Calculated density, lattice parameter a and minimum direct gap of crystals with the half-Heusler structure

The table lists the density, lattice parameter a and minimum direct gap of 13 crystals with the half-Heusler structure, calculated with WC in SIESTA. The mean atomic mass column follows directly from each formula.

| crystal | mean atomic mass (u) | density (g/cm³) | a (Å) | minimum direct gap (eV) |
|---|---|---|---|---|
| KLiO | 20.7 | 2.1 | 5.78 | 2.7 |
| KNaO | 26.0 | 2.4 | 6.01 | 2.2 |
| LiZnP | 34.4 | 3.7 | 5.71 | 1.7 |
| TiNF | 27.0 | 4.6 | 4.89 | 2.3 |
| ZrNF | 41.4 | 6.0 | 5.17 | 3.7 |
| TiCoSb | 76.2 | 7.6 | 5.85 | 1.8 |
| VFeSb | 76.2 | 8.0 | 5.75 | 0.9 |
| TiRuTe | 92.2 | 8.0 | 6.12 | 1.3 |
| NbFeSb | 90.2 | 8.7 | 5.92 | 1.1 |
| ScAuSn | 120.2 | 9.0 | 6.44 | 1.3 |
| ZrCoBi | 119.7 | 10.3 | 6.15 | 1.6 |
| HfRuTe | 135.7 | 11.0 | 6.26 | 0.3 |
| HfCoBi | 148.8 | 12.9 | 6.12 | 1.5 |

The tendency is clear but not strict: a higher mean atomic mass usually means a larger lattice parameter a. The tendency fails for VFeSb and KNaO. Although VFeSb has the higher mean atomic mass (76.2 u against 26.0 u), its lattice parameter a is smaller (5.75 Å against 6.01 Å). Lattice parameter a ranges from 4.89 Å for TiNF to 6.44 Å for ScAuSn.